Results for crystals that contain tantalum: effective electron mass, formation energy and mean nearest-neighbour distance

For 8 crystals that contain tantalum we calculated the effective electron mass, formation energy and mean nearest-neighbour distance with r2SCAN in VASP 6.6.1, and the results are in the table below.

```
crystal,electron mass (mₑ),formation energy (eV/atom),mean nearest-neighbour distance (Å)
K3TaNb2B2O12 (Amm2),0.64,-2.826,1.8408
Li2TaNbO6 (Pmm2),0.59,-2.806,1.8840
Cs3TaO8 (I-42m),1.17,-1.605,1.9181
ScTaO4 (C2/m),0.94,-3.480,1.9392
LuYSc2Ta4O16 (C2),1.50,-3.507,1.9540
LaYTaNbO8 (P2),3.00,-3.529,1.9884
LuTaO4 (Immm),1.64,-3.472,2.0013
LaTaSe4 (Cmc2_1),0.46,-1.315,2.5888
```

The formation energy ranges from -3.529 eV/atom for LaYTaNbO8 up to -1.315 eV/atom for LaTaSe4. There is a rough trend that the effective electron mass is smaller where the formation energy is higher.

Cs3TaO8 and K3TaNb2B2O12 do not follow this. The formation energy of Cs3TaO8 is higher (-1.605 eV/atom versus -2.826 eV/atom), but its effective electron mass of 1.17 mₑ is larger than the 0.64 mₑ of K3TaNb2B2O12. The formation energy hardly differs between LuYSc2Ta4O16 (-3.507 eV/atom) and LaYTaNbO8 (-3.529 eV/atom). The effective electron mass does, though: 1.50 mₑ for LuYSc2Ta4O16, 3.00 mₑ for LaYTaNbO8.